What follows is a table of change in volume per atom and distance to the site's neighbours for 15 palladium-doped crystals, computed with PET-OMat-S in UPET.

<table>
<tr><th>crystal</th><th>crystal structure</th><th>defect</th><th>change in volume (%)</th><th>mean distance to neighbours (Å)</th></tr>
<tr><td>CdSiP2</td><td>I-42d</td><td>Pd-doped, cell of 40 atoms</td><td>-1.3</td><td>2.3880</td></tr>
<tr><td>CdSe</td><td>wurtzite</td><td>Pd-doped, cell of 36 atoms</td><td>-1.0</td><td>2.5539</td></tr>
<tr><td>Al2Pt</td><td>I4/mmm</td><td>Pd-doped, +1% biaxial strain in the (001) plane, cell of 24 atoms</td><td>-0.2</td><td>2.5883</td></tr>
<tr><td>MnPt3</td><td>Cu3Au type</td><td>Pd-doped, cell of 32 atoms</td><td>0.0</td><td>2.7726</td></tr>
<tr><td>PtAs2</td><td>Pa-3</td><td>Pd-doped, cell of 24 atoms</td><td>0.1</td><td>2.5337</td></tr>
<tr><td>PtRu</td><td>R-3m</td><td>Pd-doped, +1% biaxial strain in the (0001) plane, cell of 32 atoms</td><td>0.1</td><td>2.7779</td></tr>
<tr><td>SrTiO3</td><td>cubic perovskite</td><td>Pd-doped, cell of 40 atoms</td><td>0.2</td><td>1.9952</td></tr>
<tr><td>TiO2</td><td>Pbcn</td><td>Pd-doped, cell of 24 atoms</td><td>0.5</td><td>2.0160</td></tr>
<tr><td>Al6Cu2Ru</td><td>P-3m1</td><td>Pd-doped, cell of 36 atoms</td><td>0.7</td><td>2.5667</td></tr>
<tr><td>Li2GaRh</td><td>F-43m</td><td>Pd-doped, cell of 32 atoms</td><td>0.7</td><td>2.6307</td></tr>
<tr><td>Al4NiRu3</td><td>Im-3m</td><td>Pd-doped, cell of 32 atoms</td><td>0.9</td><td>2.6288</td></tr>
<tr><td>Cu2O</td><td>Pn-3m</td><td>Pd-doped, cell of 24 atoms</td><td>1.1</td><td>2.0444</td></tr>
<tr><td>HfNi5</td><td>F-43m</td><td>Pd-doped, cell of 24 atoms</td><td>1.2</td><td>2.8193</td></tr>
<tr><td>Co</td><td>fcc</td><td>Pd-doped, cell of 27 atoms</td><td>1.7</td><td>2.5486</td></tr>
<tr><td>HfSiO4</td><td>I4_1/amd</td><td>Pd-doped, cell of 48 atoms</td><td>2.0</td><td>1.8907</td></tr>
</table>

Of all entries, Pd-doped HfNi5 shows the largest distance to the site's neighbours, 2.8193 Å, and Pd-doped HfSiO4 the smallest, 1.8907 Å. For these crystals, knowing the change in volume per atom tells you little about the distance to the site's neighbours. Mean distance to the site's neighbours: 1.9866 Å for the 4 crystals that contain oxygen, 2.6190 Å for all the others.